## Comparing crystals of space group P3m1 by effective electron mass, density, volume per atom and effective hole mass

Here the calculated effective electron mass, density, volume per atom and effective hole mass are shown for 12 crystals of space group P3m1. The values come from PBE+D3(BJ) calculations carried out in VASP 6.6.1.

```
crystal,electron mass (mₑ),density (g/cm³),volume per atom (Å³),hole mass (mₑ)
GaInSe2,0.07,5.3,26.8,0.12
Zn3Te2Se,0.09,5.6,26.3,0.19
GaIn3Te2S2,0.09,5.2,29.4,0.23
Hf5SeS9,0.54,6.4,21.8,0.30
ZrSnSeS3,0.44,4.6,22.9,0.31
CuI,0.21,6.2,25.5,0.62
Sn3Se4S2,0.30,5.5,24.5,0.63
Hf3SnSe5S3,0.50,6.7,23.6,0.66
Mg4I7Br,0.57,4.5,32.7,0.69
HfPbN2,0.44,8.9,19.3,0.71
Mg8Se3S5,0.24,2.6,23.5,0.76
Mo4Te2Se5S,0.62,7.2,20.4,0.96
```

At 0.96 mₑ, the effective hole mass of Mo4Te2Se5S is the largest in this set, while GaInSe2 has the smallest effective hole mass, 0.12 mₑ. In this table, a larger effective electron mass mostly goes along with a larger effective hole mass. This does not hold for Hf5SeS9 and Mg8Se3S5. Although Hf5SeS9 has the larger effective electron mass of the two (0.54 mₑ against 0.24 mₑ), its effective hole mass is smaller, at 0.30 mₑ against 0.76 mₑ.